### Table of maximum zone-centre phonon frequency without LO shift, Poisson's ratio, mean nearest-neighbour distance and minimum optical phonon frequency: crystals that contain sulfur

This page collects calculated values of maximum zone-centre phonon frequency without LO shift, Poisson's ratio, mean nearest-neighbour distance and minimum optical phonon frequency for 13 crystals that contain sulfur. All calculations were carried out in UPET 0.3.1 with PET-OMAD-S+D3(BJ).

| crystal | structure | max. phonon at Γ, no LO shift (cm⁻¹) | Poisson's ratio | mean nearest-neighbour distance (Å) | min. optical phonon at Γ (cm⁻¹) |
|---|---|---|---|---|---|
| WMo3S8 | Imm2 | 468.72 | 0.2381 | 2.38 | 38 |
| Ir2SbAsS2 | P2_1 | 393.72 | 0.2620 | 2.37 | 108 |
| Be3CdSe3S | R3m | 546.96 | 0.3052 | 2.21 | 78 |
| GaBiSO6 | P312 | 741.88 | 0.3090 | 1.79 | 96 |
| Zn3Te2S | P3m1 | 314.50 | 0.3136 | 2.45 | 35 |
| Zn5Te2Se2S | R3m | 325.33 | 0.3177 | 2.42 | 29 |
| Zn7Se3S4 | R3m | 343.50 | 0.3184 | 2.33 | 30 |
| Mg3Bi2S2Cl8 | C2/m | 471.71 | 0.3247 | 2.58 | −47 |
| MgZn5Te3S3 | P3m1 | 374.18 | 0.3288 | 2.43 | 27 |
| MgBeHgS3 | P3m1 | 613.89 | 0.3647 | 2.25 | 36 |
| Mg6TeSe3S2 | P3m1 | 377.53 | 0.3842 | 2.50 | 24 |
| Cd2Hg2Te3S | Pm | 263.76 | 0.3878 | 2.64 | 14 |
| Cd6SeS5 | P-4m2 | 295.77 | 0.3921 | 2.51 | 30 |

Of all entries, Cd6SeS5 shows the highest Poisson's ratio (0.3921). At the other end stands WMo3S8, with 0.2381. Taken as a whole, the entries with a higher minimum optical phonon frequency show a lower Poisson's ratio in most cases.

Cd6SeS5 and Mg3Bi2S2Cl8 run counter to this tendency. Cd6SeS5 has the higher minimum optical phonon frequency of the two, 30 cm⁻¹ against −47 cm⁻¹, but a higher Poisson's ratio, 0.3921 against 0.3247. The 3 crystals that contain cadmium have a mean Poisson's ratio of 0.3617, compared with 0.3161 for the others.

In the table of phonon frequencies, negative values denote imaginary frequencies. Where these appear, the structure is not stable in the form given. It should be kept in mind that these calculations do not establish whether each crystal can be made. Some of the crystals exist only on paper.